We ran LDA calculations in CP2K for 9 aluminium-doped crystals. The table gives the resulting change in volume per atom and substitution energy for each of them.

```
crystal      crystal structure                                                                defect  change in volume (%)  substitution energy (eV)
NiSi2                   I4/mmm  Al-doped, −0.75% biaxial strain in the (001) plane, cell of 24 atoms                   3.3                     3.015
Si3Ge5                    P3m1                                            Al-doped, cell of 32 atoms                   0.4                     0.452
CdHgTeSe                   R3m                                            Al-doped, cell of 28 atoms                  −0.3                     0.218
Si3Ge4Sn                  Amm2     Al-doped, −2% biaxial strain in the (001) plane, cell of 32 atoms                  −0.4                     0.050
Ge7Sn                     P3m1                                            Al-doped, cell of 32 atoms                  −1.7                    −0.212
Ga3InSb2As2               P3m1  Al-doped, +1.6% biaxial strain in the (0001) plane, cell of 32 atoms                   0.0                    −0.278
In2SbAs                  P-4m2                                            Al-doped, cell of 32 atoms                  −1.2                    −0.292
GeBi2Te4                  R-3m                                            Al-doped, cell of 28 atoms                  −0.6                    −0.312
Ge3TeSeS                  P3m1                                            Al-doped, cell of 24 atoms                  −1.3                    −0.519
```

Crystals with a higher substitution energy mostly have a larger change in volume per atom as well. An exception: Al-doped Ge7Sn has a substitution energy of −0.212 eV and Al-doped GeBi2Te4 one of −0.312 eV, so the substitution energy of Al-doped Ge7Sn is higher. Even so, the change in volume per atom of Al-doped Ge7Sn (−1.7 %) is smaller than that of Al-doped GeBi2Te4 (−0.6 %). Averaged over the 3 crystals that contain silicon, the substitution energy is 1.172 eV. For the remaining crystals the mean is −0.233 eV. Looking at the substitution energy column, the values range from −0.519 eV for Al-doped Ge3TeSeS up to 3.015 eV for Al-doped NiSi2. Each defect is neutral, and its energy assumes that atoms are exchanged with the pure elements.